Films with (100) faces: mean nearest-neighbour distance and surface energy

This table covers 9 films with (100) faces. It shows mean nearest-neighbour distance and surface energy. These were computed with SevenNet-0+D3(BJ), using SevenNet 0.13.0.

```
crystal,crystal structure,film,mean nearest-neighbour distance (Å),surface energy (J/m²)
TiO2(100),C2/m,5.9 Å,1.853,0.665
FeTeSe(100),Pmn2_1,7.4 Å,2.318,1.216
Sr2HfSnO6(100),I4/m,11.5 Å,2.130,1.410
SiGeO4(100),Pmn2_1,7.0 Å,1.771,2.471
LaTeF(100),P4/nmm,4.3 Å,2.692,0.591
Zn6Te5Se(100),C2,19.1 Å,2.556,0.421
ZrSO(100),P4/nmm,7.2 Å,2.294,1.389
GeO2(100),rutile,8.9 Å,1.869,1.166
SiGeN2O(100),P2_1,19.3 Å,1.694,1.833
```

LaTeF(100) has the largest mean nearest-neighbour distance, at 2.692 Å. SiGeN2O(100) has the smallest, at 1.694 Å. There is a tendency here. A higher surface energy mostly means a smaller mean nearest-neighbour distance. Compare ZrSO(100) with TiO2(100). ZrSO(100) has the higher surface energy: 1.389 J/m² against 0.665 J/m². Its mean nearest-neighbour distance is larger, though: 2.294 Å against 1.853 Å.